The table lists the work function and density of states near the Fermi level of 8 films that contain phosphorus, calculated at the LDA level with CP2K. The geometries used here were obtained from an earlier relaxation with PBE.

| crystal | crystal structure | film | work function (eV) | DOS within 0.2 eV of the Fermi level (states/eV per atom) |
|---|---|---|---|---|
| MnP(001) | Pnma | 5.9 Å | 5.16 | 0.86 |
| Zr2NiP(010) | P2_1/m | 7.3 Å | 3.87 | 0.93 |
| MoP4(001) | C2/c | 8.2 Å | 5.24 | 0.39 |
| Ni2PI(010) | Cm | 5.6 Å | 5.03 | 0.69 |
| CsMn2P2(101) | I4/mmm | 7.4 Å | 3.64 | 0.50 |
| GaInP2(11-20) | R-3m | 5.7 Å | 4.96 | 0.82 |
| MnNiP(010) | Pnma | 5.2 Å | 4.59 | 0.64 |
| MoP(11-20) | WC type | 6.5 Å | 4.97 | 0.79 |

A comparison of the density of states near the Fermi level with the work function yields no discernible pattern across this set.